### Crystals of three elements: volume per atom and formation energy

Calculations with PBEsol in the unnamed plane-wave code gave the volume per atom and formation energy shown here for 13 crystals of three elements. The mean atomic mass follows directly from the formula of each crystal and is not a result of the calculations.

| crystal | structure | mean atomic mass (u) | volume per atom (Å³) | formation energy (eV/atom) |
|---|---|---|---|---|
| NbWC2 | P-6m2 | 75.2 | 10.77 | −0.2298 |
| ZrCo2Sn2 | I4/mmm | 89.3 | 17.46 | −0.0653 |
| In3AuPd4 | P-6m2 | 120.9 | 18.11 | −0.0007 |
| LiTi2O4 | Imm2 | 23.8 | 9.79 | −2.9044 |
| HgPb2F6 | I4/mmm | 81.0 | 16.00 | −1.9248 |
| VRuSi | P31m | 60.0 | 13.30 | −0.5018 |
| CdPt2Se3 | P-3m1 | 123.2 | 20.46 | −0.4219 |
| Al3CuIr | P3m1 | 67.3 | 15.17 | −0.5777 |
| WMoN | Imma | 97.9 | 11.94 | −0.3363 |
| EuAlGe | P-6m2 | 83.9 | 22.20 | −0.6122 |
| CuAgRh | P3m1 | 91.4 | 13.88 | 0.1455 |
| AlGa3Bi4 | R3m | 134.0 | 31.82 | 0.0682 |
| Pd6TeSe5 | R32 | 96.7 | 18.38 | −0.3053 |

Crystals with a higher mean atomic mass tend to have a larger volume per atom. An exception is WMoN: its mean atomic mass is higher than that of HgPb2F6 (97.9 u against 81.0 u), but its volume per atom is smaller (11.94 Å³ against 16.00 Å³). A further exception is In3AuPd4: its mean atomic mass is higher than that of EuAlGe (120.9 u against 83.9 u), yet its volume per atom is smaller (18.11 Å³ against 22.20 Å³). Of all entries, AlGa3Bi4 has the largest volume per atom, 31.82 Å³, and LiTi2O4 the smallest volume per atom, 9.79 Å³.